Below are the mean nearest-neighbour distance, maximum zone-centre phonon frequency without LO shift, static permittivity and band gap of 6 crystals that contain oxygen, all computed with r2SCAN using the unnamed code.

| crystal | structure | mean nearest-neighbour distance (Å) | max. phonon at Γ, no LO shift (cm⁻¹) | static relative permittivity | band gap (eV) |
|---|---|---|---|---|---|
| BeO | wurtzite | 1.643 | 897.00 | 6.9 | 8.6 |
| Al3GaO6 | R-3 | 1.858 | 742.14 | 9.8 | 5.7 |
| Sc2Si2O7 | P2_1/m | 1.691 | 1065.78 | 12.7 | 5.1 |
| ThGeO4 | I4_1/amd | 1.857 | 826.94 | 13.7 | 4.7 |
| TaNbGa2O8 | P2 | 1.921 | 834.51 | 23.0 | 3.8 |
| ScTa3O9 | Pnma | 1.979 | 920.53 | 49.2 | 3.2 |

The order by band gap is the exact reverse of the order by static permittivity. The band gap ranges from 3.2 eV for ScTa3O9 to 8.6 eV for BeO.